For 6 crystals of two elements we compute the mean nearest-neighbour distance and effective electron mass with PBEsol in GPAW. The table gives the values. The formula fixes the mean atomic mass, so this column is not a calculated result.

```
crystal  structure  mean atomic mass (u)  mean nearest-neighbour distance (Å)  electron mass (mₑ)
CrCl2         Pnn2                    41                                 2.34                1.85
Rb2S3       Cmc2_1                    53                                 2.56                0.60
SiO2      P6_3/mmc                    20                                 1.62                0.59
SiO2      I4_1/amd                    20                                 1.77                0.42
CdF2      fluorite                    50                                 2.33                0.37
CdS         P6_3mc                    72                                 2.52                0.11
```

The largest value of the mean nearest-neighbour distance belongs to Rb2S3 (2.56 Å) and the smallest to SiO2 (P6_3/mmc) (1.62 Å). The table shows a tendency for the mean nearest-neighbour distance to increase with the mean atomic mass. CdF2 departs from this tendency. Its mean atomic mass is higher than that of CrCl2 (50 u against 41 u), but its mean nearest-neighbour distance is smaller (2.33 Å against 2.34 Å).